### Crystals that contain oxygen: minimum direct gaps

The 15 crystals that contain oxygen in the table are listed with their minimum direct gaps. These were obtained from calculations with HSE06+D3(BJ)-ATM in the unnamed plane-wave code. The structures used here are those relaxed with PBE. The column of mean atomic mass is derived from the formula and is not a result of the calculations.

<table>
<tr><th>crystal</th><th>structure</th><th>mean atomic mass (u)</th><th>minimum direct gap (eV)</th></tr>
<tr><td>Ca2In2O5</td><td>Ima2</td><td>43</td><td>2.259</td></tr>
<tr><td>HfSn3O8</td><td>P-4m2</td><td>55</td><td>2.659</td></tr>
<tr><td>Mg4As2O9</td><td>P-3</td><td>26</td><td>2.942</td></tr>
<tr><td>BaTiO3</td><td>P6_3/mmc</td><td>47</td><td>3.264</td></tr>
<tr><td>NaCa2LaTi4O12</td><td>P-42m</td><td>31</td><td>3.337</td></tr>
<tr><td>SnSiO4</td><td>P-42_1m</td><td>35</td><td>3.586</td></tr>
<tr><td>TaAgO3</td><td>C2/c</td><td>67</td><td>3.704</td></tr>
<tr><td>HfTi3O8</td><td>P-4m2</td><td>38</td><td>3.909</td></tr>
<tr><td>YCuO2</td><td>P6_3/mmc</td><td>46</td><td>4.239</td></tr>
<tr><td>AlCuO2</td><td>P6_3/mmc</td><td>31</td><td>4.316</td></tr>
<tr><td>KSbO3</td><td>R-3</td><td>42</td><td>4.406</td></tr>
<tr><td>Zr3TiO8</td><td>Amm2</td><td>37</td><td>4.460</td></tr>
<tr><td>LuNbSiGeO8</td><td>I-4m2</td><td>41</td><td>4.617</td></tr>
<tr><td>Mg4As2O9</td><td>P-3c1</td><td>26</td><td>4.933</td></tr>
<tr><td>Zr3HfO8</td><td>P-4m2</td><td>48</td><td>5.755</td></tr>
</table>

No clear connection between the mean atomic mass and the minimum direct gap can be seen here.